# Sheets that contain zirconium and their band gap, mean nearest-neighbour distance and energy above the bulk

The table contains 6 sheets that contain zirconium. For each crystal it shows the band gap, mean nearest-neighbour distance and energy above the bulk, calculated with vdW-DF-C09 in SIESTA 5.4.2.

| crystal | form | band gap (eV) | mean nearest-neighbour distance (Å) | energy above the bulk (J/m²) |
|---|---|---|---|---|
| ZrNCl | single layer | 1.83 | 2.33 | 0.309 |
| ZrHf2S6 | single layer | 1.01 | 2.54 | 0.466 |
| ZrSeS | 2 layers | 0.46 | 2.60 | 0.459 |
| ZrHf2Se3S3 | 3 layers | 0.49 | 2.58 | 0.450 |
| ZrTeSe | 3 layers | 0.00 | 2.76 | 0.448 |
| ZrHf2Se6 | 2 layers | 0.41 | 2.67 | 0.427 |

The largest mean nearest-neighbour distance in the table belongs to ZrTeSe (2.76 Å), and the smallest to ZrNCl (2.33 Å). Sorting by band gap gives exactly the opposite order to sorting by mean nearest-neighbour distance.